We calculated the density and volume per atom of 11 crystals that contain arsenic. The method was PBEsol, and the runs were done in SIESTA. One column is different. The mean atomic mass comes from the formula, not from the calculations.

\begin{tabular}{lrrrr}
\hline
crystal & structure & mean atomic mass (u) & density (g/cm³) & volume per atom (Å³) \\
\hline
K4As3 & Cmcm & 54.5 & 2.790 & 32.41 \\
GaInSbAs & Cm & 95.3 & 5.508 & 28.73 \\
Ga5InSb4As2 & P3m1 & 91.7 & 5.416 & 28.11 \\
SrLiAs & P-6m2 & 56.5 & 3.985 & 23.54 \\
Al2GaAs3 & P3m1 & 58.1 & 4.166 & 23.15 \\
InAs & Immm & 94.9 & 6.822 & 23.09 \\
BaAg2As2 & I4/mmm & 100.6 & 7.286 & 22.92 \\
Al6As4PN & Pmm2 & 42.2 & 3.481 & 20.14 \\
PdAs2 & C2/c & 85.4 & 7.290 & 19.46 \\
GaIn3AsN3 & P3m1 & 66.4 & 6.338 & 17.39 \\
AlGa2AsN4 & Pm & 37.2 & 5.150 & 11.99 \\
\hline
\end{tabular}

PdAs2 has the highest density here, 7.290 g/cm³. K4As3 has the lowest, 2.790 g/cm³. Now compare the density with the mean atomic mass. Crystals whose density is higher mostly have a higher mean atomic mass too. This is a tendency, not a strict rule.

Compare PdAs2 with GaInSbAs. The density is 7.290 g/cm³ for PdAs2 and 5.508 g/cm³ for GaInSbAs. The mean atomic mass is 85.4 u for PdAs2 and 95.3 u for GaInSbAs. So here the trend breaks, since the mean atomic mass of PdAs2 is lower. Density is mean atomic mass over volume per atom. GaInSbAs has the heavier atoms. But its volume per atom is 28.73 Å³, against 19.46 Å³ for PdAs2. That difference is big enough to make GaInSbAs less dense than PdAs2. Now split the table. 3 crystals contain aluminium. Their mean density is 4.266 g/cm³. The others average 5.679 g/cm³.